**Crystals that contain arsenic, calculated density, maximum zone-centre phonon frequency without LO shift and mean nearest-neighbour distance**

This entry records density, maximum zone-centre phonon frequency without LO shift and mean nearest-neighbour distance for 13 crystals that contain arsenic. None of the values are measured: each comes from a PET-MAD-S 1.6 calculation in UPET 0.3.1.

```
crystal      structure  density (g/cm³)  max. phonon at Γ, no LO shift (cm⁻¹)  mean nearest-neighbour distance (Å)
GaB4As2N3          R3m             4.99                                  1128                               1.6828
Al3B5As8            Cm             4.39                                   730                               2.0684
Cu3AsSe2S2        Cmm2             5.15                                   344                               2.3369
Cu3BiAs2P        P-6m2             5.64                                   346                               2.3891
Ga4BSb3As2         R3m             5.52                                   588                               2.4172
Al2SbAsP2         P3m1             3.52                                   454                               2.4381
Ga2SbAsP2         Imm2             4.54                                   335                               2.4500
AlAg2Ir2As        P4mm            11.46                                   376                               2.4902
Ta4Nb4As3P5         Pm             9.30                                   392                               2.5425
TaNbAs2             Pc            10.07                                   278                               2.6170
Zn6Bi3As          R-3m             7.19                                   180                               2.6191
Ag4AsCl           R-3m             7.43                                   206                               2.6689
In8Sb3As5           Pm             5.59                                   214                               2.6752
```

On the whole, crystals with a higher maximum zone-centre phonon frequency without LO shift have a smaller mean nearest-neighbour distance. The tendency is not without exceptions. It does not hold for Al2SbAsP2 against Cu3AsSe2S2: maximum zone-centre phonon frequency without LO shift 454 cm⁻¹ against 344 cm⁻¹, but mean nearest-neighbour distance 2.4381 Å against 2.3369 Å, so the mean nearest-neighbour distance of Al2SbAsP2 is larger.

Likewise for Ta4Nb4As3P5 and Cu3BiAs2P, where Ta4Nb4As3P5 has the higher maximum zone-centre phonon frequency without LO shift of the two at 392 cm⁻¹ (against 346 cm⁻¹ for Cu3BiAs2P) but a mean nearest-neighbour distance of 2.5425 Å, which is larger than the 2.3891 Å found for Cu3BiAs2P. The 3 crystals that contain boron have a mean maximum zone-centre phonon frequency without LO shift of 815 cm⁻¹, against 312 cm⁻¹ for the others. The highest maximum zone-centre phonon frequency without LO shift in the table belongs to GaB4As2N3 (1128 cm⁻¹), and the lowest to Zn6Bi3As (180 cm⁻¹).